Below are 11 films with (11-20) faces with their electron affinity and band gap, calculated with PBEsol using GPAW with local orbitals. Relaxation of the structures was done separately, with r2SCAN.

| crystal | crystal structure | film | electron affinity (eV) | band gap (eV) |
|---|---|---|---|---|
| Li2HCl(11-20) | R-3m | 11.6 Å | 1.492 | 3.6 |
| Zn2BeS3(11-20) | P3m1 | 3.7 Å | 2.785 | 3.6 |
| SiGeSn2(11-20) | P3m1 | 6.3 Å, H-capped | 3.217 | 1.6 |
| YTeCl(11-20) | P6_3mc | 6.4 Å | 3.407 | 1.5 |
| SrGaSiH(11-20) | P3m1 | 8.3 Å | 3.443 | 0.5 |
| GeSn2Te2Se(11-20) | P3m1 | 8.5 Å | 3.889 | 0.8 |
| HgCdTe2(11-20) | P3m1 | 9.2 Å | 4.027 | 1.2 |
| ZnHgTeSe(11-20) | P3m1 | 6.5 Å | 4.140 | 1.4 |
| Ge5C(11-20) | P3m1 | 3.8 Å | 4.233 | 0.4 |
| Si2Ge2SnC(11-20) | P3m1 | 3.8 Å | 4.253 | 0.6 |
| MgHgSe2(11-20) | R3m | 10.7 Å | 4.578 | 1.1 |

MgHgSe2(11-20) has the largest electron affinity in the table, at 4.578 eV. Li2HCl(11-20) has the smallest electron affinity, at 1.492 eV. As a rule, a larger band gap comes with a smaller electron affinity here, with some exceptions. Compare ZnHgTeSe(11-20) and SrGaSiH(11-20). The band gap is 1.4 eV for ZnHgTeSe(11-20) and 0.5 eV for SrGaSiH(11-20), so ZnHgTeSe(11-20) has the larger band gap. Still, its electron affinity of 4.140 eV is larger than the 3.443 eV of SrGaSiH(11-20). Likewise, MgHgSe2(11-20) has a larger band gap than Ge5C(11-20), at 1.1 eV against 0.4 eV, and still a larger electron affinity, at 4.578 eV against 4.233 eV. Crystals that contain mercury (3 of them) average 4.248 eV in electron affinity, against 3.340 eV for the remainder.